# Results for crystals of four elements: volume per atom and degree of spin polarisation near the Fermi level

Below are 10 crystals of four elements, each with its volume per atom and degree of spin polarisation near the Fermi level as calculated with LDA in GPAW. Some of the crystals here exist only on paper, and calculations like these do not tell which of them can be made.

```json
[
  {"crystal": "MnCoIrGe", "structure": "F-43m", "volume per atom (Å³)": 12.4, "degree of spin polarisation (%)": 37.1},
  {"crystal": "La2AlFeO6", "structure": "P4/mmm", "volume per atom (Å³)": 10.6, "degree of spin polarisation (%)": 58.4},
  {"crystal": "NbVTeS3", "structure": "P3m1", "volume per atom (Å³)": 18.8, "degree of spin polarisation (%)": 0.6},
  {"crystal": "Cu2GeSnO6", "structure": "R3", "volume per atom (Å³)": 10.2, "degree of spin polarisation (%)": 98.2},
  {"crystal": "LaMn2BiSb", "structure": "P3m1", "volume per atom (Å³)": 24.4, "degree of spin polarisation (%)": 7.0},
  {"crystal": "TiCrCN", "structure": "P4/mmm", "volume per atom (Å³)": 8.8, "degree of spin polarisation (%)": 44.2},
  {"crystal": "TiCrPb2O6", "structure": "P4/mmm", "volume per atom (Å³)": 11.3, "degree of spin polarisation (%)": 91.0},
  {"crystal": "TiMnPb2O6", "structure": "P4/mmm", "volume per atom (Å³)": 11.3, "degree of spin polarisation (%)": 87.4},
  {"crystal": "RbInCuN2", "structure": "P-4m2", "volume per atom (Å³)": 18.5, "degree of spin polarisation (%)": 15.1},
  {"crystal": "Ba2TaRuO6", "structure": "P4/mmm", "volume per atom (Å³)": 12.8, "degree of spin polarisation (%)": 5.9}
]
```

The degree of spin polarisation near the Fermi level ranges from 0.6 % for NbVTeS3 to 98.2 % for Cu2GeSnO6. Crystals with a larger volume per atom mostly have a lower degree of spin polarisation near the Fermi level. Counter to this tendency, the degree of spin polarisation near the Fermi level of TiCrPb2O6 (91.0 %) is higher than that of TiCrCN (44.2 %), even though the volume per atom of TiCrPb2O6 is larger (11.3 Å³ vs 8.8 Å³). The 5 crystals that contain oxygen have a mean degree of spin polarisation near the Fermi level of 68.2 %, the others a mean of 20.8 %.